This table summarizes mean nearest-neighbour distance and density of states near the Fermi level of 11 crystals that contain carbon, as computed at the PBE level with SIESTA. No calculation enters the mean atomic mass, which is fixed by the formula.

| crystal | mean nearest-neighbour distance (Å) | DOS within 0.2 eV of the Fermi level (states/eV per atom) | mean atomic mass (u) |
|---|---|---|---|
| Ti4C3N (R-3m) | 2.14 | 0.21 | 30.2 |
| TiVC2 (R-3m) | 2.11 | 0.42 | 30.7 |
| Ti2VCN2 (Imm2) | 2.09 | 0.48 | 31.1 |
| Ti4AlSiC2 (Pm) | 2.18 | 0.45 | 33.8 |
| NbV4C5 (I4/mmm) | 2.07 | 0.56 | 35.7 |
| Nb2AlC (P6_3/mmc) | 2.36 | 0.41 | 56.2 |
| Si2SnPbC2 (Imm2) | 2.26 | 0.27 | 67.7 |
| Ta2Nb3C5 (P-6m2) | 2.27 | 0.83 | 70.1 |
| ZrWC2 (R-3m) | 2.24 | 0.29 | 74.8 |
| Hf3TiC4 (P4/mmm) | 2.25 | 0.14 | 78.9 |
| ZrHf2C3 (Immm) | 2.33 | 0.14 | 80.7 |

Crystals with a higher mean atomic mass tend to have a larger mean nearest-neighbour distance as well. An exception is Hf3TiC4, whose mean atomic mass of 78.9 u exceeds that of Nb2AlC (56.2 u), yet whose mean nearest-neighbour distance (2.25 Å) is smaller than that of Nb2AlC (2.36 Å). The largest mean nearest-neighbour distance in the table belongs to Nb2AlC (2.36 Å), the smallest to NbV4C5 (2.07 Å).